Using VASP with PBE, we computed the mean nearest-neighbour distance, density and band gap of 11 crystals that contain sulfur, and the table reports the results.

| crystal | mean nearest-neighbour distance (Å) | density (g/cm³) | band gap (eV) |
|---|---|---|---|
| ZnPb5Se2S4 (C2/m) | 2.699 | 6.98 | 1.062 |
| Ag3SeS2 (P4/mmm) | 2.872 | 6.96 | 0.000 |
| Zn6TeSe2S3 (P3m1) | 2.416 | 4.70 | 0.239 |
| MgZn3S4 (Pm-3m) | 2.569 | 4.27 | 0.000 |
| GaInS3 (C2/m) | 2.364 | 4.13 | 0.600 |
| NiAs2S6 (P-31m) | 2.371 | 3.99 | 0.000 |
| Mg3HgSe2S2 (Pmm2) | 2.523 | 3.99 | 1.306 |
| SrCaTeS (R3m) | 3.039 | 3.96 | 1.539 |
| ScVSi2S2 (P4mm) | 2.530 | 3.88 | 0.000 |
| TiSnS4 (Imma) | 2.482 | 3.63 | 0.000 |
| NaLiS2 (P6_3/mmc) | 2.487 | 1.99 | 1.313 |

Within this table, the mean nearest-neighbour distance and the density show no clear relation.

The band gaps obtained with PBE are, as a rule, smaller than measured band gaps.